The shear modulus and elastic constant C11 reported here for 15 crystals that contain silicon are calculated values. They were obtained with CP2K, using LDA. The mean atomic mass is not a calculated quantity. It follows directly from the chemical formula.

```
crystal	shear modulus (GPa)	C11 (GPa)	mean atomic mass (u)
CdSiSe2 (P-6m2)	14.03	70.36	75
CdSiS2 (P-6m2)	14.87	82.38	51
SiS2 (P3_221)	19.26	56.52	31
Ca2Si (antifluorite)	26.28	90.34	36
MgSiP2 (I-42d)	35.64	126.27	29
Si3Sn (P3m1)	48.37	146.38	51
SiGe (R-3m)	61.58	175.59	50
Si3C (P3m1)	63.11	156.94	24
Si5C (P3m1)	64.09	175.19	25
VSi2 (P6_222)	164.50	407.57	36
SiC (P-6m2)	170.07	499.74	20
MoSiGe (I4mm)	172.91	395.46	66
SiO2 (rutile)	223.28	446.80	20
SiC (rock salt)	233.25	436.75	20
Si3N4 (Fd-3m)	268.16	551.86	20
```

Where the elastic constant C11 is higher, the shear modulus is mostly higher too. One deviation from the trend is found when SiC (P-6m2) is compared with SiC (rock salt): with a higher elastic constant C11 (499.74 GPa against 436.75 GPa), SiC (P-6m2) nevertheless has a shear modulus that is lower (170.07 GPa against 233.25 GPa). The shear modulus ranges from 14.03 GPa for CdSiSe2 to 268.16 GPa for Si3N4.